## The densities of states near the Fermi level of crystals that contain silicon

For 12 crystals that contain silicon we calculated the densities of states near the Fermi level with r2SCAN in GPAW. The values are set out in the following table. The structures used here were not relaxed with the same method. They had been relaxed with PBEsol first. Do not count the mean atomic mass among the results. You can work it out from the formula.

```
crystal      structure  DOS within 0.2 eV of the Fermi level (states/eV per atom)  mean atomic mass (u)
Mn4GaCo2Si       P-4m2                                                      0.834                 54.43
Fe2ReSi        Heusler                                                      0.638                 81.50
HfSi2           P6/mmm                                                      0.501                 78.22
Ti3VSi4             Pm                                                      0.493                 38.36
ZrCuSi2         P4/nmm                                                      0.384                 52.73
TaSiC2             R3m                                                      0.366                 58.26
PdPtSiGe        Pmn2_1                                                      0.233                100.55
Si3C              P3m1                                                      0.207                 24.07
CoPt3Si2Ge2       P4mm                                                      0.194                105.70
Pd2Si            P-62m                                                      0.194                 80.31
CoNi2Si6         P-3m1                                                      0.139                 38.31
SiSn              P3m1                                                      0.122                 73.40
```

In this table, knowing the density of states near the Fermi level of a crystal tells you little about its mean atomic mass. The two are not clearly linked. For Mn4GaCo2Si the density of states near the Fermi level is 0.834 states/eV per atom. No crystal in the table goes above that. For SiSn it is 0.122 states/eV per atom, and none goes below. Calculations of this kind do not tell us whether all of these crystals can be made. Some exist only on paper.